**Comparison of point defects in crystals that contain oxygen by maximum atomic spin moment and maximum gap near the Fermi level**

Calculated values of maximum atomic spin moment and maximum gap near the Fermi level for 20 point defects in crystals that contain oxygen are collected in the table. All calculations used WC and were run in SIESTA 5.4.2. Geometries come from a separate, earlier relaxation with r2SCAN.

| crystal | crystal structure | defect | max. spin moment of an atom (μB) | max. gap near the Fermi level (eV) |
|---|---|---|---|---|
| Ag2SO3 | P2_1/c | Sb-doped, cell of 48 atoms | 0.1 | 2.0 |
| K2TaNbO6 | Amm2 | O vacancy (site 3 of 5), cell of 29 atoms | 0.0 | 1.9 |
| K2NbSbO6 | Pmm2 | Sb vacancy, cell of 39 atoms | 0.7 | 1.3 |
| Sc2TaNbO8 | P2 | Cd-doped, cell of 24 atoms | 0.1 | 3.5 |
| Mg2ZnHgO4 | Amm2 | Zn vacancy, cell of 31 atoms | 0.3 | 1.1 |
| MgSiO3 | C2/c | 12.5% Sb | 0.3 | 2.5 |
| MnCO3 | R-3c | C vacancy, cell of 39 atoms | 4.6 | 0.8 |
| YScTa2O8 | P2 | 6.25% F | 0.4 | 3.8 |
| ScAl3O6 | R3 | 16.7% N | 0.7 | 3.3 |
| TiO2 | I4_1/amd | Ti vacancy, cell of 29 atoms | 0.8 | 1.8 |
| AlCuO2 | P6_3/mmc | P-doped, cell of 32 atoms | 0.4 | 1.1 |
| ScAlO3 | R32 | Al vacancy, cell of 39 atoms | 0.6 | 4.0 |
| YTaO4 | C2/c | Ba-doped, cell of 24 atoms | 0.4 | 3.4 |
| HfNb2O6 | P4_2/mnm | Hf vacancy, cell of 35 atoms | 0.0 | 1.9 |
| K6Si2O7 | P2_1/c | H interstitial, cell of 31 atoms | 0.4 | 3.0 |
| RbNbO3 | Amm2 | Nb vacancy, cell of 29 atoms | 0.3 | 1.5 |
| LuVO4 | I4_1/a | Ti-doped, cell of 24 atoms | 0.1 | 2.4 |
| ScTaO4 | P2_1 | 6.25% N | 0.7 | 2.1 |
| BiVO4 | I4_1/a | Si-doped, cell of 24 atoms | 0.9 | 1.4 |
| ZrO2 | Pca2_1 | Y-doped, cell of 24 atoms | 0.3 | 3.5 |

The Al vacancy in ScAlO3 has the largest maximum gap near the Fermi level in the table, at 4.0 eV, and the C vacancy in MnCO3 the smallest, at 0.8 eV. Across the table, the maximum atomic spin moment varies without evident dependence on the maximum gap near the Fermi level. Averaged over the 5 crystals that contain scandium, the maximum gap near the Fermi level is 3.3 eV, against 2.0 eV for the rest.